For each of 11 crystals of space group P3m1, the workflow calculated the elastic constant C12, shear modulus and elastic constant C11 with RPBE, using SIESTA 5.4.2. The results are collected in the following table.

```json
[
  {"crystal": "ZnCd2Te2S", "C12 (GPa)": 28.3, "shear modulus (GPa)": 13, "C11 (GPa)": 52.43},
  {"crystal": "CdHgSeS", "C12 (GPa)": 34.9, "shear modulus (GPa)": 14, "C11 (GPa)": 60.89},
  {"crystal": "MgCd3Se2S2", "C12 (GPa)": 40.4, "shear modulus (GPa)": 15, "C11 (GPa)": 68.44},
  {"crystal": "BeCdSeS", "C12 (GPa)": 39.4, "shear modulus (GPa)": 23, "C11 (GPa)": 74.76},
  {"crystal": "In2AsP", "C12 (GPa)": 34.1, "shear modulus (GPa)": 26, "C11 (GPa)": 86.74},
  {"crystal": "Al3SbAs2", "C12 (GPa)": 32.1, "shear modulus (GPa)": 36, "C11 (GPa)": 109.25},
  {"crystal": "CdGeN2", "C12 (GPa)": 73.3, "shear modulus (GPa)": 37, "C11 (GPa)": 132.17},
  {"crystal": "AlGaInP3", "C12 (GPa)": 39.2, "shear modulus (GPa)": 40, "C11 (GPa)": 126.11},
  {"crystal": "Al2PN", "C12 (GPa)": 69.3, "shear modulus (GPa)": 56, "C11 (GPa)": 172.08},
  {"crystal": "MgGeN2", "C12 (GPa)": 76.0, "shear modulus (GPa)": 62, "C11 (GPa)": 200.09},
  {"crystal": "B2PN", "C12 (GPa)": 87.9, "shear modulus (GPa)": 181, "C11 (GPa)": 426.60}
]
```

Across the table, crystals with a higher shear modulus mostly have a higher elastic constant C11 as well, although the link is not strict. The comparison between AlGaInP3 and CdGeN2 departs from this pattern, since AlGaInP3 has the higher shear modulus, 40 GPa against 37 GPa, while its elastic constant C11 is lower, 126.11 GPa against 132.17 GPa.